The table below lists the Fermi velocities of 12 crystals of two elements, calculated with TPSS in VASP. The crystal structures were relaxed beforehand with PBEsol, a different method from the one used for these values. The column with the mean atomic mass needs no calculation, since the formula fixes it.

```
crystal  structure  mean atomic mass (u)  mean Fermi velocity (×10⁵ m/s)
SiSn     CsCl type                  73.4                           13.70
SiSn     rock salt                  73.4                           12.95
TaB2        P6/mmm                  67.5                            8.72
TaC2        P6/mmm                  68.3                            7.85
WN         WC type                  98.9                            7.28
NbN      NiAs type                  53.5                            4.70
TaGa2       P6/mmm                 106.8                            4.58
NiCu          R-3m                  61.1                            3.66
TaAl3       I4/mmm                  65.5                            3.51
BaSn          Cmcm                 128.0                            2.95
NiAg     CsCl type                  83.3                            2.44
VAl3        I4/mmm                  33.0                            2.16
```

In this table, the Fermi velocity and the mean atomic mass show no clear relation. The 3 crystals that contain tin have a mean Fermi velocity of 9.87 ×10⁵ m/s, the others one of 4.99 ×10⁵ m/s.